Point defects in crystals that contain tungsten: distance to the site's neighbours and change in volume per atom

Below are PBE results for 11 point defects in crystals that contain tungsten. The calculations were run in VASP and give the distance to the site's neighbours and change in volume per atom of each crystal.

| crystal | crystal structure | defect | mean distance to neighbours (Å) | change in volume (%) |
|---|---|---|---|---|
| HfWO5 | Pm | 10% N, +2% biaxial strain in the (100) plane | 1.92 | 0.411 |
| ReWO6 | Fm-3m | Ta-doped, cell of 32 atoms | 1.97 | 0.899 |
| WTeO6 | R-3 | Ta-doped, +1% biaxial strain in the (0001) plane, cell of 32 atoms | 1.97 | 1.273 |
| NbAlWC | P-6m2 | N-doped, cell of 32 atoms | 2.17 | -0.318 |
| Li2HfWO6 | R3 | Pd-doped, cell of 40 atoms | 2.23 | 2.262 |
| WMo2Si6 | C222 | 16.7% Al | 2.66 | 1.948 |
| Mn2WSn | Heusler | 25% Ti | 2.67 | 0.220 |
| NbW4 | R-3m | 25% Ta | 2.79 | 0.101 |
| Al7Pt3WMo | P312 | 16.7% Ga | 2.81 | 0.430 |
| NbAl10W | P312 | Ge-doped, cell of 36 atoms | 2.83 | 0.128 |
| Ta2W | P4/mmm | Hf-doped, cell of 24 atoms | 2.92 | 0.808 |

Of all crystals listed, Hf-doped Ta2W has the largest distance to the site's neighbours (2.92 Å). HfWO5 with 10% N has the smallest distance to the site's neighbours (1.92 Å). Within this set, the change in volume per atom does not follow the distance to the site's neighbours in any evident way. In distance to the site's neighbours, WMo2Si6 with 16.7% Al and Mn2WSn with 25% Ti are almost the same, with 2.66 Å and 2.67 Å. In change in volume per atom, they differ markedly, with 1.948 % and 0.220 %. Averaged over the 4 crystals that contain oxygen, the distance to the site's neighbours is 2.02 Å. Averaged over the rest, it is 2.69 Å.